Listed below are 6 crystals that contain yttrium together with their static permittivity, electronic permittivity and Poisson's ratio. These values were obtained from calculations with PBE performed in Quantum ESPRESSO. The column for the mean atomic mass was determined by the formula of each compound, not by the calculations.

```
crystal,structure,mean atomic mass (u),static relative permittivity,electronic relative permittivity,Poisson's ratio
YScInN3,P3m1,48,51.63,9.3,0.26
YAl2InN4,P-42m,39,11.46,6.3,0.33
Y2ScInN4,C2/m,49,55.84,9.4,0.25
YAlGaN3,Cm,38,13.47,5.9,0.31
YF3,ReO3 type,36,6.33,2.0,0.32
LuYO3,P3m1,62,21.60,4.3,0.37
```

Of the crystals in the table, LuYO3 had the highest Poisson's ratio, at 0.37, and Y2ScInN4 the lowest, at 0.25. The electronic permittivity and the Poisson's ratio tended to move in opposite directions: where the electronic permittivity was higher, the Poisson's ratio was usually lower. A comparison of YAl2InN4 and YAlGaN3 gave a contrary result: YAl2InN4 had a higher electronic permittivity (6.3, against 5.9 for YAlGaN3), but its Poisson's ratio was higher (0.33, against 0.31). The 3 crystals that contain indium had a mean Poisson's ratio of 0.28, against 0.33 for the others.